Included here are 10 crystals of four elements, each with its net spin moment per atom and formation energy. The calculations were carried out in Quantum ESPRESSO at the LDA level.

| crystal | net moment per atom (μB) | formation energy (eV/atom) |
|---|---|---|
| La2TiVO6 (Fm-3m) | 0.103 | −3.4604 |
| Fe2CoNi2Pd3 (Pmmm) | 1.239 | −0.0190 |
| FeNi3Ag2O8 (R-3m) | 0.036 | −0.9962 |
| SrFeSO2 (P4/mmm) | 0.704 | −1.6836 |
| Ba2LaRu3O9 (P-3m1) | 0.105 | −2.2380 |
| V2MnCdO7 (C2) | 0.455 | −2.2306 |
| Fe3CoNiPd (P4mm) | 1.792 | 0.0943 |
| MnFe2Ni8Pd (Pmmm) | 1.176 | −0.0456 |
| LiNbFeO4 (Imma) | 0.572 | −2.3070 |
| Hf2TiVO8 (Pmmm) | 0.083 | −3.4073 |

The highest formation energy in the table belongs to Fe3CoNiPd (0.0943 eV/atom), and the lowest to La2TiVO6 (−3.4604 eV/atom). There is a broad tendency for a higher formation energy to go with a larger net spin moment per atom. FeNi3Ag2O8 and LiNbFeO4 go against this tendency. The formation energy of FeNi3Ag2O8 is higher (−0.9962 eV/atom compared with −2.3070 eV/atom), but its net spin moment per atom, at 0.036 μB, is smaller than the 0.572 μB of LiNbFeO4. Averaged over the 7 entries that contain oxygen, the formation energy is −2.3319 eV/atom, compared with 0.0099 eV/atom for the rest.